Here, 13 crystals of space group I-4m2 are listed with their density, formation energy and Debye temperature. Each value was computed with PBEsol in GPAW.

```
crystal     density (g/cm³)  formation energy (eV/atom)  elastic Debye temperature (K)
B3SbAs2                 5.6                      0.1467                            588
SiO2                    1.6                     −2.7455                            519
Y2AsPO8                 4.6                     −2.7584                            516
Al2BSbAs2               4.3                      0.0750                            362
AlIn2AsN2               5.9                     −0.2580                            290
KLiMnS2                 2.6                     −0.9913                            280
In3SbP2                 5.2                     −0.1356                            249
Al2InSb3                4.8                     −0.1035                            247
GaIn2SbAs2              5.6                     −0.1516                            236
BeCd2Se3                5.4                     −0.5808                            230
Zn2CdTe2Se              5.8                     −0.4467                            208
Mg3Te2Se                3.7                     −0.9359                            197
MgScSe2I                4.1                     −1.2342                            195
```

The highest Debye temperature in the table belongs to B3SbAs2 (588 K). The lowest Debye temperature belongs to MgScSe2I (195 K). In this table, the formation energy and the Debye temperature are not clearly related. The 4 crystals that contain selenium have a mean Debye temperature of 208 K. The other crystals have a mean Debye temperature of 365 K.